Computed mean nearest-neighbour distance and density of selected crystals that contain aluminium

The table below lists the mean nearest-neighbour distance and density of 7 crystals that contain aluminium, calculated with revPBE in SIESTA 5.4.2. The column for mean atomic mass needs no calculation, since it follows from the chemical formula.

```
crystal        structure  mean atomic mass (u)  mean nearest-neighbour distance (Å)  density (g/cm³)
AlSb            wurtzite                 74.37                                2.715             3.99
Al2Au       antifluorite                 83.64                                2.644             7.32
AlCu                R-3m                 45.26                                2.635             5.37
Al4CoCu2Pt          Pmm2                 61.13                                2.555             7.56
Y2AlInN4            Pmm2                 46.96                                2.275             5.95
Al2PN                R3m                 24.74                                2.053             2.64
ScAlN2              P3m1                 24.99                                1.963             3.25
```

AlSb shows the largest mean nearest-neighbour distance in the table (2.715 Å), while the smallest belongs to ScAlN2 (1.963 Å). In general, the mean atomic mass tends to be higher where the mean nearest-neighbour distance is larger, though not in every case. For AlSb (mean nearest-neighbour distance 2.715 Å, mean atomic mass 74.37 u) and Al2Au (mean nearest-neighbour distance 2.644 Å, mean atomic mass 83.64 u), the tendency fails: the larger mean nearest-neighbour distance belongs to AlSb, yet its mean atomic mass is lower. With mean nearest-neighbour distances of 2.644 Å and 2.635 Å, Al2Au and AlCu are almost alike in this respect, yet their mean atomic masses of 83.64 u and 45.26 u are clearly apart.